**Minimum direct gaps of crystals that contain silicon**

This table gathers calculated values of minimum direct gaps for 10 crystals that contain silicon. The calculations used GLLB-SC and were run in GPAW 26.7.0. We used structures previously relaxed at the PBE+D3(BJ) level. The mean atomic mass is set by the formula, not by the calculations.

```
crystal    structure  minimum direct gap (eV)  mean atomic mass (u)
ZnSiN2           R3m                      1.9                  30.4
SiSe2           Ibam                      3.2                  62.0
SiO2          I4/mcm                      8.8                  20.0
ZrHfSi2O8       Amm2                      6.0                  37.8
MoSiN2F4        Amm2                      4.0                  28.5
MgAu2SiS4     Pmn2_1                      3.1                  71.8
SiS2            Ibam                      5.0                  30.7
SiSn3Se8       P-3m1                      1.3                  84.7
Si4PbC7          P-6                      1.0                  33.6
Si4GeC7          P-6                      1.0                  22.4
```

No clear trend links the mean atomic mass to the minimum direct gap within this table.